**Crystals of space group R-3m that contain silver and their density and basal-plane product of resistivity and mean free path**

We calculated the density and basal-plane product of resistivity and mean free path of 11 crystals of space group R-3m that contain silver with PBEsol, using VASP, and collected the results in the table.

```
crystal   density (g/cm³)  basal-plane product of resistivity and mean free path (×10⁻¹⁶ Ω m²)
Al2NiAg              6.46                                                                 9.55
Al2Ni2Ag             6.92                                                                 8.95
Al2Co2Ag             6.98                                                                 8.99
AgSbTe2              7.47                                                                23.36
GaAgTe2              7.54                                                                10.77
CuAgSn               8.54                                                                10.36
GaAg                 8.90                                                                 6.36
Ag2Sn                9.51                                                                 8.93
CoCu2Ag              9.69                                                                 7.67
NiAgRu2             11.37                                                                 4.86
Cu2AgPt             12.99                                                                 7.50
```

The highest density in the table belongs to Cu2AgPt (12.99 g/cm³), the lowest to Al2NiAg (6.46 g/cm³). Compare the basal-plane product of resistivity and mean free path and density columns: a larger basal-plane product of resistivity and mean free path tends to go with a lower density.

Al2NiAg and AgSbTe2 break the rule: AgSbTe2 has a larger basal-plane product of resistivity and mean free path (23.36 ×10⁻¹⁶ Ω m² against 9.55 ×10⁻¹⁶ Ω m²) and still a higher density (7.47 g/cm³ against 6.46 g/cm³). Take the 3 crystals that contain aluminium. Their mean density is 6.79 g/cm³, against 9.50 g/cm³ for the others.